Results for crystals of space group P3m1 that contain carbon: density of states near the Fermi level and lattice parameter a

Below are calculated values for 6 crystals of space group P3m1 that contain carbon. The table gives the density of states near the Fermi level and lattice parameter a, computed with PBE+D3(BJ) in CP2K.

```
crystal	DOS within 0.2 eV of the Fermi level (states/eV per atom)	a (Å)
SnGeSiC	0.05	3.7248
Ge3C	0.09	3.6486
Si3GeSnC3	0.12	3.3825
GeSn3C2	0.19	3.8009
GePb3C2	0.23	3.9514
Si3GeC2	0.26	3.1741
```

In this table, the lattice parameter a and the density of states near the Fermi level show no clear relation. The 3 crystals that contain silicon have a mean lattice parameter a of 3.4271 Å. The others have a mean of 3.8003 Å.